Density of states near the Fermi level and volume per atom across a set of crystals that contain gold

We calculated the density of states near the Fermi level and volume per atom of 10 crystals that contain gold with r2SCAN+D4, running the calculations in VASP 6.6.1. The table gathers the results. Unlike the other values, the mean atomic mass is simply worked out from the formula of each crystal.

```
crystal	structure	mean atomic mass (u)	DOS within 0.2 eV of the Fermi level (states/eV per atom)	volume per atom (Å³)
AuSb2	fluorite	146.8	0.338	26.28
In2Au	antifluorite	142.2	0.332	23.41
TlAuSe2	I-4m2	139.8	0.715	25.36
Ga2Au	antifluorite	112.1	0.287	18.66
MgAu	CsCl type	110.6	0.266	17.23
AuSbPBr	P3m1	107.4	0.349	25.85
Al2Au	antifluorite	83.6	0.293	17.88
Li2AuSb	F-43m	83.2	0.049	17.31
Li3Au	Fm-3m	54.4	0.307	14.97
BaAlAuH6	F-43m	40.8	0.120	12.72
```

Of all the crystals listed, TlAuSe2 has the highest density of states near the Fermi level and Li2AuSb the lowest density of states near the Fermi level, with 0.715 states/eV per atom and 0.049 states/eV per atom. In this table, volume per atom and density of states near the Fermi level tend to move in the same direction, with a larger volume per atom in most cases pairing with a higher density of states near the Fermi level. Not every pair follows this rule. AuSb2 has a larger volume per atom than TlAuSe2 (26.28 Å³ against 25.36 Å³), yet its density of states near the Fermi level is lower: 0.338 states/eV per atom against 0.715 states/eV per atom.